## Calculated change in volume per atom, distance to the site's neighbours and substitution energy for point defects in crystals that contain cadmium

The table lists change in volume per atom, distance to the site's neighbours and substitution energy for 8 point defects in crystals that contain cadmium. All values were calculated with PET-OMat-S in UPET.

| crystal | crystal structure | defect | change in volume (%) | mean distance to neighbours (Å) | substitution energy (eV) |
|---|---|---|---|---|---|
| CdSiAs2 | I-42d | Hg-doped, cell of 40 atoms | 0.08 | 2.685 | 0.53 |
| Cd | hcp | Pb-doped, +2% biaxial strain in the (0001) plane, cell of 36 atoms | 1.71 | 3.267 | 0.33 |
| MgCd5Te6 | P3m1 | Cu-doped, cell of 36 atoms | −1.88 | 2.628 | 1.00 |
| MgZnCd2O4 | P3m1 | La-doped, cell of 32 atoms | 4.20 | 2.282 | −1.47 |
| Mg4CdO5 | I4/m | B-doped, cell of 40 atoms | −0.54 | 2.031 | −0.18 |
| Zn3Cd2S5 | R3m | B-doped, cell of 30 atoms | −2.81 | 2.009 | 2.95 |
| ZnCdO2 | P3m1 | Ag-doped, cell of 32 atoms | −0.27 | 2.233 | 2.66 |
| CdSe | rock salt | Cu-doped, cell of 32 atoms | −0.64 | 2.724 | 1.19 |

Crystals with a larger change in volume per atom mostly have a lower substitution energy. The tendency does not hold for Hg-doped CdSiAs2 and B-doped Mg4CdO5. The change in volume per atom is 0.08 % for Hg-doped CdSiAs2 and −0.54 % for B-doped Mg4CdO5. The substitution energy is 0.53 eV for Hg-doped CdSiAs2 and −0.18 eV for B-doped Mg4CdO5, so higher for Hg-doped CdSiAs2. We treat neutral defects only. Atoms are exchanged with the pure elements.